The minimum optical phonon frequency, mean nearest-neighbour distance, formation energy and maximum zone-centre phonon frequency without LO shift given here for 13 crystals of four elements come from PET-OMat-S+D3(BJ) calculations in UPET 0.3.1.

| crystal | min. optical phonon at Γ (cm⁻¹) | mean nearest-neighbour distance (Å) | formation energy (eV/atom) | max. phonon at Γ, no LO shift (cm⁻¹) |
|---|---|---|---|---|
| Ga4B2Sb3As3 (P3m1) | 25.02 | 2.39 | 0.220 | 550.81 |
| Cs2Cd3As2Se (P6/mmm) | −34.25 | 3.15 | 0.192 | 256.35 |
| P2TeSeS (C2/m) | 18.02 | 2.31 | 0.009 | 419.91 |
| GaB3P2N2 (Imm2) | 22.19 | 1.70 | −0.065 | 1166.23 |
| AlB2PN2 (P-6m2) | −538.38 | 1.73 | −0.179 | 1244.74 |
| Cu2SiPbSe4 (I-4) | 22.55 | 2.42 | −0.195 | 364.78 |
| AlGaSbP (R3m) | 62.73 | 2.44 | −0.231 | 386.44 |
| CsMgAgSe2 (P-4m2) | −60.76 | 2.89 | −0.398 | 258.18 |
| ScSb3Te4Se2 (R3m) | 22.22 | 2.90 | −0.426 | 244.12 |
| Mo4Te3SeS4 (Pm) | 19.00 | 2.48 | −0.687 | 421.16 |
| Sc2Bi2Te3Se3 (Cm) | 31.97 | 2.80 | −0.747 | 251.99 |
| MgZn4Se4S (R3m) | 33.13 | 2.43 | −0.795 | 340.89 |
| ScInTeSe2 (R3m) | 26.29 | 2.75 | −0.919 | 246.00 |

The highest maximum zone-centre phonon frequency without LO shift belongs to AlB2PN2 (1244.74 cm⁻¹), the lowest maximum zone-centre phonon frequency without LO shift to ScSb3Te4Se2 (244.12 cm⁻¹). The mean nearest-neighbour distance mostly falls as the maximum zone-centre phonon frequency without LO shift rises, being smaller in crystals whose maximum zone-centre phonon frequency without LO shift is higher. Against this, Mo4Te3SeS4 has a higher maximum zone-centre phonon frequency without LO shift than Cu2SiPbSe4 (421.16 cm⁻¹ against 364.78 cm⁻¹) but a larger mean nearest-neighbour distance (2.48 Å against 2.42 Å). Mean maximum zone-centre phonon frequency without LO shift: 987.26 cm⁻¹ for the 3 crystals that contain boron, 318.98 cm⁻¹ for the rest.

Where a frequency in the table is negative, the mode is imaginary and the structure as given is not stable.